None of the values below were measured. The elastic constant C44, Poisson's ratio and transverse speed of sound of these 16 crystals that contain zirconium were calculated with PBEsol in the unnamed plane-wave code.

```
crystal	structure	C44 (GPa)	Poisson's ratio	transverse speed of sound (km/s)
Zr3GeO8	I-42m	30.86	0.36	3.301
Zr3Al3PdIr2	P-62m	98.83	0.35	2.458
ZrTiAg	P4/nmm	55.82	0.34	2.422
ZrCdO3	R3c	69.47	0.33	3.204
Zr3MoN4	P-6m2	96.36	0.32	3.800
ZrHfN2	R3m	77.50	0.32	3.142
Zr2Nb2CN	P4mm	62.17	0.31	3.389
Zr5Sn3	P6_3/mcm	56.03	0.28	2.795
Cs4ZrHfI12	R-3m	5.30	0.27	1.092
ZrTiVN3	P3m1	214.69	0.25	5.151
Ba4Zr3SnO12	P4/mmm	87.05	0.25	3.867
ZrAl2W3C2	P3m1	149.52	0.25	3.349
Zr2NbCN2	I4mm	134.89	0.24	4.742
Ba2ZrGeO6	P4/mmm	106.37	0.23	3.989
ZrNb3Al2C2	P3m1	131.68	0.23	4.286
ZrTaC2	P-3m1	233.02	0.21	4.447
```

Looking at transverse speed of sound alone, ZrTiVN3 leads with 5.151 km/s, and Cs4ZrHfI12 trails with 1.092 km/s. By and large, the higher the elastic constant C44, the higher the transverse speed of sound. Zr3Al3PdIr2 and Zr2Nb2CN go against this tendency. Zr3Al3PdIr2 has the higher elastic constant C44 (98.83 GPa against 62.17 GPa), yet its transverse speed of sound is lower than that of Zr2Nb2CN: 2.458 km/s compared with 3.389 km/s.